The elastic constant C11, density and Debye temperature in this table belong to 16 crystals of two elements and result from calculations with HSE06 in the unnamed code.

| crystal | structure | C11 (GPa) | density (g/cm³) | elastic Debye temperature (K) |
|---|---|---|---|---|
| MgS | wurtzite | 90 | 2.1 | 375.4 |
| ZnS | R3m | 124 | 4.1 | 356.6 |
| TiO2 | rutile | 302 | 4.3 | 827.7 |
| Y2C | R-3m | 163 | 4.6 | 331.0 |
| Cu3N | ReO3 type | 242 | 6.1 | 363.1 |
| Gd2C | R-3m | 141 | 7.5 | 219.1 |
| AlPd | CsCl type | 212 | 7.8 | 379.5 |
| Cu7Ge | Fm-3m | 165 | 8.7 | 358.8 |
| Mo3Ge | Pm-3n | 493 | 10.1 | 501.8 |
| NiMo3 | Pm-3n | 524 | 10.2 | 462.0 |
| VRu3 | Cu3Au type | 483 | 11.1 | 543.1 |
| TaMo7 | P4/mmm | 443 | 11.3 | 457.3 |
| AuPb | NiAs type | 77 | 13.2 | 125.8 |
| Ta2Ni | I4/mcm | 351 | 15.1 | 339.4 |
| PtPb | NiAs type | 142 | 15.2 | 182.8 |
| WB | I4_1/amd | 621 | 15.7 | 583.0 |

The elastic constant C11 ranges from 77 GPa for AuPb up to 621 GPa for WB. Sort the table by elastic constant C11, and the Debye temperature mostly increases along with it. Compare Y2C and MgS: the elastic constant C11 is 163 GPa for Y2C and 90 GPa for MgS, while the Debye temperature is 331.0 K and 375.4 K. So Y2C has the higher elastic constant C11 but a lower Debye temperature. NiMo3 likewise departs from the pattern when you set it beside TiO2. Its elastic constant C11 is higher (524 GPa versus 302 GPa), but its Debye temperature is lower, with 462.0 K against 827.7 K. Split the table into the 3 crystals that contain molybdenum and the rest. The mean elastic constant C11 is 487 GPa in the first group and 239 GPa in the second.